We ran WC calculations in GPAW 26.7.0 for 12 crystals that contain sulfur, and the table gives their band gaps. The crystal structures had been relaxed with r2SCAN before these calculations. The mean atomic mass is not a result of the calculations. It follows directly from the formula.

| crystal | mean atomic mass (u) | band gap (eV) |
|---|---|---|
| MgS2 (R-3m) | 29 | 0.88 |
| Ge2Bi2S5 (Cm) | 80 | 0.54 |
| Ga2TeS2 (I4_1md) | 66 | 2.06 |
| Ta2S5 (Cmmm) | 75 | 0.00 |
| Mg2GaAgS4 (Pmn2_1) | 44 | 2.15 |
| PdPtTe2S2 (P2/m) | 103 | 0.00 |
| Mg2SeS (F-43m) | 40 | 2.58 |
| Ga2TeSeS (Cc) | 76 | 1.83 |
| AlInS3 (Cm) | 48 | 1.35 |
| KCSN (Pbcm) | 24 | 4.01 |
| Sc2GeTe2S2 (Imm2) | 69 | 0.00 |
| Mg2CdHgSeS3 (Amm2) | 67 | 1.09 |

In most pairs, the crystal with the higher mean atomic mass has the smaller band gap. The tendency does not hold for Ga2TeS2 and MgS2. The mean atomic mass of Ga2TeS2 is higher, at 66 u against 29 u, but its band gap is larger: 2.06 eV against 0.88 eV.